For 9 point defects in crystals that contain bromine we calculated maximum shift of a host atom, defect formation energy and maximum gap near the Fermi level with PBE+D3(BJ), using the unnamed plane-wave code, and collected the results in the table.

```
crystal,crystal structure,defect,max. shift of a host atom (Å),defect formation energy (eV),max. gap near the Fermi level (eV)
Ta2Br5Cl3,Cm,"Li interstitial, cell of 31 atoms",0.1,-1.9,0.728
BiSb2I2Br,Pmn2_1,"I interstitial, cell of 37 atoms",2.4,-0.6,0.405
VBrCl,Cm,"Cl-on-Br antisite, cell of 36 atoms",0.0,-0.4,1.248
LiBiBr2Cl2,Cmmm,"Br-on-Cl antisite, cell of 24 atoms",0.2,0.3,2.285
Nb2Br5Cl3,Cm,"Br-on-Cl antisite (site 2 of 3), cell of 30 atoms",0.0,0.3,0.789
ZrHfBr8,P2,"Br interstitial, cell of 31 atoms",0.8,0.9,1.440
Te6Br2O11,Cmcm,"O interstitial, cell of 39 atoms",0.2,2.1,1.051
BeBr2,Ibam,"Be interstitial, cell of 31 atoms",1.5,2.6,3.684
HfBrN,Pmmn,"Br vacancy, cell of 23 atoms",0.1,4.1,1.613
```

There is a tendency for the maximum gap near the Fermi level to be larger in crystals whose defect formation energy is higher. Compare the O interstitial in Te6Br2O11 with the Br-on-Cl antisite in LiBiBr2Cl2. With 2.1 eV, the O interstitial in Te6Br2O11 has a higher defect formation energy than the Br-on-Cl antisite in LiBiBr2Cl2 (0.3 eV), and still its maximum gap near the Fermi level of 1.051 eV is smaller than that of the Br-on-Cl antisite in LiBiBr2Cl2, which is 2.285 eV. Of all entries, the Be interstitial in BeBr2 has the largest maximum gap near the Fermi level (3.684 eV) and the I interstitial in BiSb2I2Br the smallest maximum gap near the Fermi level (0.405 eV).